Table of mean nearest-neighbour distance and Debye temperature for crystals that contain germanium

Below are 11 crystals that contain germanium with their mean nearest-neighbour distance and Debye temperature. All values were calculated with PET-OMat-S using UPET.

| crystal | structure | mean nearest-neighbour distance (Å) | elastic Debye temperature (K) |
|---|---|---|---|
| Si9Ge3N16 | P1 | 1.7510 | 840 |
| Si9GeSn2 | Cm | 2.4092 | 429 |
| Si3Ge2Sn | P3m1 | 2.4514 | 373 |
| Pd3PtSi3Ge | Cc | 2.4584 | 334 |
| Co2Ni2SiGe | P-6m2 | 2.3342 | 331 |
| NiGe | NiAs type | 2.4362 | 267 |
| Al8Ge5B | R-3m | 2.4766 | 255 |
| Pt2SiGe | P4mm | 2.4873 | 250 |
| SrMgGe | P-6m2 | 2.9593 | 243 |
| SiGe3Sn6 | Pm | 2.6479 | 237 |
| GeSb | rock salt | 2.9146 | 199 |

The largest mean nearest-neighbour distance in the table belongs to SrMgGe, at 2.9593 Å, and the smallest mean nearest-neighbour distance belongs to Si9Ge3N16, at 1.7510 Å. Crystals with a higher Debye temperature tend to have a smaller mean nearest-neighbour distance. Compare Si3Ge2Sn with Co2Ni2SiGe. Although the Debye temperature of Si3Ge2Sn is higher (373 K against 331 K), its mean nearest-neighbour distance is larger, at 2.4514 Å against 2.3342 Å.